**Table of bulk modulus and Debye temperature for crystals of three elements**

10 crystals of three elements were calculated with PET-MAD-S 1.6 in UPET 0.3.1. The table gives their bulk modulus and Debye temperature.

```
crystal    structure  bulk modulus (GPa)  elastic Debye temperature (K)
Zr5HfN8         R-3m                 220                         540.66
Ti4CN2        I4/mmm                 203                         780.74
Hf2SnN4         Imma                 201                         436.90
AlMo6Sn         Pm-3                 192                         464.17
Hf2AsP      P6_3/mmc                 139                         350.44
Ga5In2As7         Cm                  60                         293.86
GaCuTe2          R3m                  50                         217.26
CdSnSb2        I-42d                  42                         186.98
K4Se3S3           P1                  17                         191.29
CsAlH4          Pnma                   9                         171.22
```

The bulk modulus is highest for Zr5HfN8 at 220 GPa and lowest for CsAlH4 at 9 GPa. The bulk modulus and the Debye temperature tend to increase together across the table. Zr5HfN8 and Ti4CN2 go against this: Zr5HfN8 has the higher bulk modulus (220 GPa against 203 GPa), yet its Debye temperature is lower, 540.66 K against 780.74 K. 3 entries contain nitrogen. Their bulk modulus averages 208 GPa, compared with 73 GPa for the others. Ti4CN2 and Hf2SnN4 have nearly the same bulk modulus, 203 GPa and 201 GPa, but clearly different Debye temperatures, 780.74 K and 436.90 K.